## Crystals of space group P-3m1: formation energy, density of states near the Fermi level, mean nearest-neighbour distance and density

The values of formation energy, density of states near the Fermi level, mean nearest-neighbour distance and density in the table come from LDA calculations in Quantum ESPRESSO 7.5 on 14 crystals of space group P-3m1.

| crystal | formation energy (eV/atom) | DOS within 0.2 eV of the Fermi level (states/eV per atom) | mean nearest-neighbour distance (Å) | density (g/cm³) |
|---|---|---|---|---|
| RhRu | -0.0138 | 0.96 | 2.5964 | 12.83 |
| ZrHf2C3 | -0.9956 | 0.14 | 2.2957 | 11.01 |
| TaAl | -0.0017 | 0.60 | 2.7875 | 10.46 |
| TiTaCrC | -0.1622 | 0.93 | 2.2503 | 9.82 |
| NbCrMo2N4 | -1.0092 | 0.43 | 2.1027 | 8.69 |
| AlCo2Ge2 | -0.3829 | 0.35 | 2.3510 | 7.50 |
| MnCdTe2 | 0.0417 | 0.68 | 2.8344 | 7.33 |
| SrIn2H2 | -0.4152 | 0.05 | 2.0466 | 5.92 |
| AlCo2Si2 | -0.6463 | 0.28 | 2.2548 | 5.68 |
| Co2PdSi6 | -0.5063 | 0.26 | 2.2718 | 5.49 |
| SrGa2H2 | -0.5594 | 0.05 | 1.8497 | 5.28 |
| Sc2VN3 | -2.0442 | 0.27 | 2.1226 | 5.17 |
| SnP | -0.0018 | 0.22 | 2.4010 | 5.15 |
| SrAl2H2 | -0.4273 | 0.06 | 1.8969 | 3.10 |

The mean nearest-neighbour distance reaches its maximum for MnCdTe2 (2.8344 Å) and its minimum for SrGa2H2 (1.8497 Å). Crystals with a higher formation energy mostly have a larger mean nearest-neighbour distance as well. SrIn2H2 and ZrHf2C3 run against this tendency: SrIn2H2 has the higher formation energy of the two (-0.4152 eV/atom against -0.9956 eV/atom), yet its mean nearest-neighbour distance, 2.0466 Å, is smaller than that of ZrHf2C3, 2.2957 Å.